Table of effective electron mass and band gap for crystals of space group C2/m

For 9 crystals of space group C2/m, I calculated the effective electron mass and band gap with optB86b-vdW in VASP 6.6.1, and the results are in the table below. The crystal structures were relaxed with PBEsol before these calculations. The mean atomic mass in the table is not a calculated result. It follows directly from the formula.

| crystal | electron mass (mₑ) | band gap (eV) | mean atomic mass (u) |
|---|---|---|---|
| Mg5Zn2O7 | 0.320 | 2.8 | 26.02 |
| Mg5Cd2O7 | 0.285 | 1.7 | 32.74 |
| Mg5Sn2O7 | 0.399 | 1.1 | 33.64 |
| Ba2SiGeF12 | 0.953 | 6.2 | 37.71 |
| ScInO3 | 0.426 | 3.0 | 41.55 |
| Ba2GeSnF12 | 0.706 | 5.4 | 43.37 |
| GaInO3 | 0.188 | 1.5 | 46.51 |
| Sr2ZrSnO6 | 0.508 | 4.0 | 48.12 |
| InBiO3 | 0.303 | 1.7 | 74.36 |

- Broadly speaking, a crystal with a larger effective electron mass also has a larger band gap, but the pattern is not strict.
- Compare Mg5Sn2O7 with Mg5Cd2O7. The effective electron mass of Mg5Sn2O7 is larger (0.399 mₑ against 0.285 mₑ), and still its band gap of 1.1 eV is smaller than that of Mg5Cd2O7, which is 1.7 eV.
- The largest effective electron mass belongs to Ba2SiGeF12 (0.953 mₑ), while GaInO3 has the smallest (0.188 mₑ).
- Averaged over the 3 crystals that contain indium, the effective electron mass comes to 0.306 mₑ. For the rest it is 0.528 mₑ.